## Computed density and volume per atom for crystals that contain indium

For 14 crystals that contain indium, we calculated the density and volume per atom with vdW-DF-C09, using SIESTA 5.4.2. The results are collected in the table below.

```json
[
  {"crystal": "GaIn4As5 (I-4)", "density (g/cm³)": 5.42, "volume per atom (Å³)": 27.67},
  {"crystal": "InN (rock salt)", "density (g/cm³)": 8.32, "volume per atom (Å³)": 12.86},
  {"crystal": "GaIn2Se4 (P3m1)", "density (g/cm³)": 5.23, "volume per atom (Å³)": 27.88},
  {"crystal": "In2PN (P-4m2)", "density (g/cm³)": 5.54, "volume per atom (Å³)": 20.58},
  {"crystal": "GaIn4Sb2As3 (R3m)", "density (g/cm³)": 5.45, "volume per atom (Å³)": 30.39},
  {"crystal": "In2Cu2SeS3 (C2)", "density (g/cm³)": 5.02, "volume per atom (Å³)": 22.01},
  {"crystal": "Ga2InCu (P4/mmm)", "density (g/cm³)": 7.35, "volume per atom (Å³)": 17.95},
  {"crystal": "In2BAsP2 (I-4m2)", "density (g/cm³)": 4.90, "volume per atom (Å³)": 21.32},
  {"crystal": "AlGa2InAs4 (P-42m)", "density (g/cm³)": 4.91, "volume per atom (Å³)": 24.55},
  {"crystal": "InAu2 (P6_3/mmc)", "density (g/cm³)": 14.94, "volume per atom (Å³)": 18.85},
  {"crystal": "InCuPt2 (P4/mmm)", "density (g/cm³)": 15.34, "volume per atom (Å³)": 15.38},
  {"crystal": "Ga2In3N5 (Cm)", "density (g/cm³)": 6.54, "volume per atom (Å³)": 14.06},
  {"crystal": "InN (zinc blende)", "density (g/cm³)": 6.71, "volume per atom (Å³)": 15.95},
  {"crystal": "InAg7AuBi (Pm)", "density (g/cm³)": 10.95, "volume per atom (Å³)": 19.34}
]
```

As a rule, though not a strict one, the volume per atom decreases as the density increases. One exception is given by GaIn4Sb2As3 and In2BAsP2: the density is higher for GaIn4Sb2As3 (5.45 g/cm³) than for In2BAsP2 (4.90 g/cm³), while the volume per atom is larger for GaIn4Sb2As3 (30.39 Å³) than for In2BAsP2 (21.32 Å³). The higher density of GaIn4Sb2As3 comes from its heavier atoms. Its mean atomic mass is 99.7 u, compared with 62.9 u for In2BAsP2, and this more than makes up for its larger volume per atom.